# Calculated density of states near the Fermi level and mean nearest-neighbour distance for films that contain nickel

We use the unnamed code to calculate, with r2SCAN, the density of states near the Fermi level and mean nearest-neighbour distance of 10 films that contain nickel. The table collects the results.

<table>
<tr><th>crystal</th><th>crystal structure</th><th>film</th><th>DOS within 0.2 eV of the Fermi level (states/eV per atom)</th><th>mean nearest-neighbour distance (Å)</th></tr>
<tr><td>LaNiSi(100)</td><td>I4_1md</td><td>4.2 Å</td><td>0.87</td><td>2.46</td></tr>
<tr><td>CaZnNiP2(100)</td><td>I-4m2</td><td>5.8 Å</td><td>0.45</td><td>2.42</td></tr>
<tr><td>Ba3Ni3Cl4F14(11-20)</td><td>–</td><td>11 Å, Cl at the surface</td><td>0.20</td><td>2.02</td></tr>
<tr><td>Ti2NiPtSi2(100)</td><td>Pmn2_1</td><td>3.7 Å</td><td>0.71</td><td>2.40</td></tr>
<tr><td>NiIrSn4(101)</td><td>P4/mmm</td><td>14.5 Å</td><td>0.31</td><td>2.69</td></tr>
<tr><td>NiPtGe(010)</td><td>Pmmn</td><td>11.0 Å</td><td>0.54</td><td>2.37</td></tr>
<tr><td>NiSbS(001)</td><td>P2_13</td><td>11.7 Å</td><td>0.42</td><td>2.38</td></tr>
<tr><td>Ni3S2(0001)</td><td>R32</td><td>9.5 Å</td><td>0.80</td><td>2.21</td></tr>
<tr><td>Ni3Ge(311)</td><td>Cu3Au type</td><td>4.3 Å</td><td>1.00</td><td>2.34</td></tr>
<tr><td>Ni2SiGe(010)</td><td>Pmc2_1</td><td>11.5 Å</td><td>0.49</td><td>2.28</td></tr>
</table>

In this table, the density of states near the Fermi level and the mean nearest-neighbour distance show no clear relation. Of all entries, Ni3Ge(311) shows the highest density of states near the Fermi level (1.00 states/eV per atom), while Ba3Ni3Cl4F14(11-20) shows the lowest density of states near the Fermi level (0.20 states/eV per atom).